This section reports the Grüneisen parameter, elastic constant C44, elastic constant C33 and heat capacity at 300 K of 12 crystals of space group P6/mmm. The values were computed at the PBEsol level using VASP 6.6.1.

| crystal | Grüneisen parameter at 300 K | C44 (GPa) | C33 (GPa) | isobaric heat capacity at 300 K (J/(K·mol of atoms)) |
|---|---|---|---|---|
| SrZn5 | 1.88 | 48.70 | 143.4 | 25.3 |
| InNi | 1.71 | 48.91 | 225.2 | 24.5 |
| CaCu5 | 1.66 | 50.91 | 201.8 | 24.4 |
| SrPd5 | 1.85 | 60.32 | 249.0 | 25.0 |
| YZn5 | 1.94 | 67.79 | 185.9 | 24.8 |
| LaRu3B2 | 2.13 | 102.73 | 374.2 | 22.0 |
| YRu3B2 | 2.01 | 127.50 | 427.0 | 21.6 |
| YB2 | 1.21 | 172.46 | 349.3 | 18.3 |
| Y3ZrB8 | 1.27 | 192.99 | 363.6 | 17.7 |
| Hf3NbB8 | 1.48 | 269.74 | 452.5 | 16.2 |
| Hf3TiB8 | 1.36 | 272.63 | 470.8 | 15.8 |
| TiB2 | 1.27 | 275.22 | 473.8 | 14.6 |

- The heat capacity at 300 K ranges from 14.6 J/(K·mol of atoms) for TiB2 to 25.3 J/(K·mol of atoms) for SrZn5.
- The heat capacity at 300 K and the elastic constant C44 tend to move in opposite directions.
- The tendency does not hold for SrPd5 and InNi. Of the two, SrPd5 has the higher heat capacity at 300 K, at 25.0 J/(K·mol of atoms) compared with 24.5 J/(K·mol of atoms). Its elastic constant C44, however, is higher: 60.32 GPa compared with 48.91 GPa.
- Among the 7 entries that contain boron, the mean heat capacity at 300 K is 18.0 J/(K·mol of atoms). Among the other entries, it is 24.8 J/(K·mol of atoms).